# Crystals that contain vanadium compared by band gap on the k-point mesh and net spin moment per atom

Tabulated are calculated band gap on the k-point mesh and net spin moment per atom (r2SCAN, VASP) for 11 crystals that contain vanadium. The calculations use structures previously relaxed with PBE+U. Zero stands for any gap under 0.1 eV. The mean atomic mass requires no calculation beyond the formula.

```
crystal,gap on the k-point mesh (eV),mean atomic mass (u),net moment per atom (μB)
LiVBO4 (Pnma),1.7,19.0,0.14
V2CdB2O7 (R-3c),1.5,29.0,0.00
Na4VF7 (P1),1.2,23.0,0.17
VAgO2F2 (P2_1/m),1.1,38.1,0.00
CaV2O5 (Pmmn),1.1,27.7,0.00
KV3Ge2O9 (P6_3/mmc),0.5,32.1,0.40
Sr5V2InO10 (I4/mmm),0.0,45.3,0.16
NaV4Mn3O12 (P-1),0.0,29.2,0.90
V3AlAgO8 (Cm),0.0,32.0,0.23
Sr3VRu2O9 (P6_3/mmc),0.0,44.0,0.00
TiVCoO4 (Imma),0.0,31.7,0.00
```

Across the table, the net spin moment per atom gives little indication of the band gap on the k-point mesh. Such calculations do not show whether all of these crystals can be made, and some exist only on paper.